## Outward shift of the neighbours and defect formation energy for a set of point defects in crystals that contain gallium

Listed below are the outward shift of the neighbours and defect formation energy of 13 point defects in crystals that contain gallium. All values were obtained from r2SCAN calculations in the unnamed code.

```
crystal	crystal structure	defect	mean outward shift of neighbours (Å)	defect formation energy (eV)
AlGa3In4N8	Cm	Ga vacancy (site 3 of 3), cell of 31 atoms	0.30	7.4
Ga6AsP5	P3m1	P vacancy (site 2 of 5), cell of 35 atoms	-0.18	3.9
ThGaSi	I-4m2	Th vacancy (next to 4 Ga and 8 Si), cell of 29 atoms	-0.06	3.4
Li3Al2GaO6	C2/m	Ga-on-Al antisite, cell of 48 atoms	0.06	3.2
Ga3In2Sb5	C2	In vacancy, cell of 29 atoms	-0.32	2.7
GaB6As	C2	B vacancy (site 3 of 12), cell of 31 atoms	-0.03	2.3
Ga2AsN	Cm	As vacancy (site 1 of 4), cell of 31 atoms	-0.31	2.2
Al4GaSb5	Imm2	Sb-on-Al antisite (site 2 of 2), cell of 50 atoms	0.27	2.0
GaIn2SbAs2	P3m1	Ga-on-Sb antisite (next to 3 Ga and 1 In), cell of 36 atoms	-0.18	1.3
AlGa2In3Te4S4	Pm	Te vacancy (next to 2 Al, 1 Ga and 1 In), cell of 27 atoms	0.25	0.7
Al2Ga4As3P3	P1	Ga-on-Al antisite (next to 1 As and 3 P), cell of 36 atoms	0.00	0.4
GaFe3Co4	P4/mmm	Ga-on-Fe antisite (site 3 of 3), cell of 32 atoms	0.03	0.3
Ga4PN3	P-43m	N-on-P antisite, cell of 64 atoms	-0.24	-1.6
```

With 7.4 eV, the defect formation energy of the Ga vacancy in AlGa3In4N8 is the highest in the set. With -1.6 eV, that of the N-on-P antisite in Ga4PN3 is the lowest. The data give no indication of a systematic dependence of the defect formation energy on the outward shift of the neighbours. Energies are reported for neutral defects, with atoms added or removed relative to the pure elements.